### Crystals that contain niobium: Fermi velocity and density of states near the Fermi level

We calculated the Fermi velocity and density of states near the Fermi level of 19 crystals that contain niobium with HSE06. The calculations were run in the unnamed code. The results are in the table. The structures used here come from an earlier relaxation with r2SCAN.

```json
[
  {"crystal": "MgNbPt2", "structure": "P4/mmm", "mean Fermi velocity (×10⁵ m/s)": 7.959, "DOS within 0.2 eV of the Fermi level (states/eV per atom)": 0.287},
  {"crystal": "TiNbC2", "structure": "R-3m", "mean Fermi velocity (×10⁵ m/s)": 7.524, "DOS within 0.2 eV of the Fermi level (states/eV per atom)": 0.263},
  {"crystal": "NbAlRh2", "structure": "P4/mmm", "mean Fermi velocity (×10⁵ m/s)": 7.489, "DOS within 0.2 eV of the Fermi level (states/eV per atom)": 0.406},
  {"crystal": "NbIr", "structure": "P4/mmm", "mean Fermi velocity (×10⁵ m/s)": 7.420, "DOS within 0.2 eV of the Fermi level (states/eV per atom)": 0.652},
  {"crystal": "NbPtRu2", "structure": "P4/mmm", "mean Fermi velocity (×10⁵ m/s)": 6.595, "DOS within 0.2 eV of the Fermi level (states/eV per atom)": 0.474},
  {"crystal": "NbVC2", "structure": "R-3m", "mean Fermi velocity (×10⁵ m/s)": 6.122, "DOS within 0.2 eV of the Fermi level (states/eV per atom)": 0.322},
  {"crystal": "Nb2W", "structure": "I4/mmm", "mean Fermi velocity (×10⁵ m/s)": 6.019, "DOS within 0.2 eV of the Fermi level (states/eV per atom)": 0.838},
  {"crystal": "NbNi3", "structure": "I4/mmm", "mean Fermi velocity (×10⁵ m/s)": 5.938, "DOS within 0.2 eV of the Fermi level (states/eV per atom)": 0.280},
  {"crystal": "NbPtMo2", "structure": "P4/mmm", "mean Fermi velocity (×10⁵ m/s)": 5.868, "DOS within 0.2 eV of the Fermi level (states/eV per atom)": 0.792},
  {"crystal": "NbCo2Mo", "structure": "Cmmm", "mean Fermi velocity (×10⁵ m/s)": 5.830, "DOS within 0.2 eV of the Fermi level (states/eV per atom)": 0.663},
  {"crystal": "NbPd2", "structure": "I4/mmm", "mean Fermi velocity (×10⁵ m/s)": 5.224, "DOS within 0.2 eV of the Fermi level (states/eV per atom)": 0.400},
  {"crystal": "Nb3Pd", "structure": "Cmmm", "mean Fermi velocity (×10⁵ m/s)": 5.166, "DOS within 0.2 eV of the Fermi level (states/eV per atom)": 0.657},
  {"crystal": "Nb3Au", "structure": "Cmmm", "mean Fermi velocity (×10⁵ m/s)": 4.993, "DOS within 0.2 eV of the Fermi level (states/eV per atom)": 0.610},
  {"crystal": "Nb3Cu", "structure": "Cmmm", "mean Fermi velocity (×10⁵ m/s)": 4.988, "DOS within 0.2 eV of the Fermi level (states/eV per atom)": 0.630},
  {"crystal": "NbCu2Pt", "structure": "P4/mmm", "mean Fermi velocity (×10⁵ m/s)": 4.619, "DOS within 0.2 eV of the Fermi level (states/eV per atom)": 0.755},
  {"crystal": "NbPtRh2", "structure": "P4/mmm", "mean Fermi velocity (×10⁵ m/s)": 4.324, "DOS within 0.2 eV of the Fermi level (states/eV per atom)": 0.560},
  {"crystal": "TiNbN2", "structure": "Pmm2", "mean Fermi velocity (×10⁵ m/s)": 3.522, "DOS within 0.2 eV of the Fermi level (states/eV per atom)": 0.440},
  {"crystal": "NbN", "structure": "Cm", "mean Fermi velocity (×10⁵ m/s)": 3.337, "DOS within 0.2 eV of the Fermi level (states/eV per atom)": 0.219},
  {"crystal": "TiNbAlW", "structure": "P4mm", "mean Fermi velocity (×10⁵ m/s)": 3.026, "DOS within 0.2 eV of the Fermi level (states/eV per atom)": 0.388}
]
```

We see no clear link between the Fermi velocity and the density of states near the Fermi level here. In the table, the Fermi velocity ranges from 3.026 ×10⁵ m/s for TiNbAlW to 7.959 ×10⁵ m/s for MgNbPt2. So MgNbPt2 has the highest Fermi velocity and TiNbAlW the lowest Fermi velocity. NbPd2 and Nb3Pd have almost the same Fermi velocity, 5.224 ×10⁵ m/s and 5.166 ×10⁵ m/s. But their density of states near the Fermi level is clearly different: 0.400 states/eV per atom for NbPd2 and 0.657 states/eV per atom for Nb3Pd.